What follows is a table of 8 antimony-doped crystals. For each, the change in volume per atom and maximum atomic spin moment come from calculations with PBEsol, carried out in Quantum ESPRESSO.

| crystal | crystal structure | defect | change in volume (%) | max. spin moment of an atom (μB) |
|---|---|---|---|---|
| Li2CrF6 | P4_2/mnm | Sb-doped, cell of 36 atoms | 2.91 | 1.87 |
| VO2 | P4_2/mnm | Sb-doped, cell of 24 atoms | 3.52 | 0.96 |
| Al2CuO4 | spinel | Sb-doped, cell of 28 atoms | 4.53 | 0.31 |
| BaPbS2 | R-3m | Sb-doped, cell of 28 atoms | 1.77 | 0.24 |
| Y2Si2O7 | C2/m | Sb-doped, cell of 33 atoms | 2.57 | 0.20 |
| SiO2 | Fddd | Sb-doped, cell of 36 atoms | 2.64 | 0.19 |
| HfTiO4 | Pmn2_1 | Sb-doped, cell of 24 atoms | 0.87 | 0.14 |
| ZrHfTi2O8 | Pm | Sb-doped, cell of 24 atoms | 0.87 | 0.14 |

The maximum atomic spin moment and the change in volume per atom are broadly linked, in that crystals with a larger maximum atomic spin moment mostly show a larger change in volume per atom. The tendency does not hold everywhere. Compared with Sb-doped Al2CuO4, Sb-doped Li2CrF6 has a larger maximum atomic spin moment (1.87 μB against 0.31 μB) but a smaller change in volume per atom (2.91 % against 4.53 %). A further exception appears with Sb-doped BaPbS2 and Sb-doped SiO2. The maximum atomic spin moment of Sb-doped BaPbS2 is larger, at 0.24 μB compared with 0.19 μB for Sb-doped SiO2, but its change in volume per atom, 1.77 %, is smaller than that of Sb-doped SiO2, which is 2.64 %.